**Volume per atom, formation energy and density across crystals of three elements**

We calculate the volume per atom, formation energy and density of 15 crystals of three elements with PBEsol, running the unnamed code, and collect the results in this table. We derive the mean atomic mass from the chemical formula, not from the calculations.

| crystal | structure | volume per atom (Å³) | mean atomic mass (u) | formation energy (eV/atom) | density (g/cm³) |
|---|---|---|---|---|---|
| GaIn4Sb5 | R3m | 33.4 | 113.8 | −0.07 | 5.7 |
| K4Br3Cl | Im-3m | 29.4 | 53.9 | −1.83 | 3.0 |
| DyPtBi | half-Heusler | 24.7 | 188.9 | −0.97 | 12.7 |
| CuAgI2 | R-3m | 24.3 | 106.3 | −0.18 | 7.3 |
| Ag5Au3Sn8 | Pm | 22.5 | 130.0 | −0.10 | 9.6 |
| BaPd4O8 | R-3m | 15.7 | 53.2 | −0.81 | 5.6 |
| TiAl2Pt | Pmc2_1 | 15.1 | 74.2 | −0.61 | 8.2 |
| Ba2IrO4 | I4/mmm | 14.9 | 75.8 | −2.00 | 8.4 |
| Be3CuS4 | P-43m | 14.9 | 27.4 | −0.82 | 3.1 |
| MgSnO2 | Pmn2_1 | 14.6 | 43.8 | −1.77 | 5.0 |
| Ti3VSi4 | Pmmm | 13.8 | 38.4 | −0.55 | 4.6 |
| HfCoSi2 | Pmmm | 13.6 | 73.4 | −0.45 | 8.9 |
| TiIn3O6 | R3 | 12.3 | 48.8 | −1.92 | 6.6 |
| ZrSnO4 | Pc | 11.8 | 45.7 | −2.59 | 6.5 |
| CeB3C3 | R3m | 9.4 | 29.8 | −0.09 | 5.3 |

As a rule, though not without exceptions, the volume per atom is larger where the mean atomic mass is higher. TiIn3O6 breaks the pattern relative to Be3CuS4. Its mean atomic mass is higher (48.8 u against 27.4 u), while its volume per atom is smaller (12.3 Å³ against 14.9 Å³).

The tendency likewise fails for Ag5Au3Sn8 and K4Br3Cl. With 130.0 u, the mean atomic mass of Ag5Au3Sn8 is higher than the 53.9 u of K4Br3Cl, while the volume per atom of Ag5Au3Sn8 is smaller, at 22.5 Å³ against 29.4 Å³. The 5 crystals that contain oxygen have a mean volume per atom of 13.9 Å³. The others average 20.1 Å³.